# Results for crystals that contain germanium: net spin moments per atom

We calculate the net spin moments per atom of 16 crystals that contain germanium with PBE+U, using VASP, and collect the results in the table below. The formula fixes the mean atomic mass, so this column is not a calculated result.

| crystal | structure | mean atomic mass (u) | net moment per atom (μB) |
|---|---|---|---|
| Eu2Co4Si3Ge | P4mm | 69.7 | 1.42 |
| MnAg2GeO4 | Pc | 50.9 | 0.62 |
| CaCoGeO4 | Pnma | 33.7 | 0.43 |
| MgMnGeO5 | C2/c | 29.0 | 0.38 |
| Cd2CoGeO5 | P2_1 | 48.5 | 0.33 |
| Cs4FeGe2O7 | P-1 | 60.3 | 0.29 |
| SrCrGeO5 | C2/c | 36.5 | 0.25 |
| VAgGe2O6 | C2/c | 40.0 | 0.20 |
| Mg7FeGe4O16 | P-1 | 27.6 | 0.14 |
| GdFe5Ge7 | Imm2 | 72.7 | 0.03 |
| CrCdGeO4 | Pnma | 43.0 | 0.00 |
| SrEu3Si2Ge6 | C2 | 86.3 | 0.00 |
| MgFe3Ge2O8 | C2/m | 33.2 | 0.00 |
| MgMnGeO4 | Pnma | 30.8 | 0.00 |
| VFeGeO4 | P2_12_12_1 | 34.8 | 0.00 |
| KCoGe3O8 | C2 | 34.1 | 0.00 |

For the 4 crystals that contain cobalt, the mean net spin moment per atom is 0.54 μB, compared with 0.16 μB for the rest. We find no clear connection between the net spin moment per atom and the mean atomic mass here.

These results say nothing about whether all the crystals can be made. Some of them have never left the page.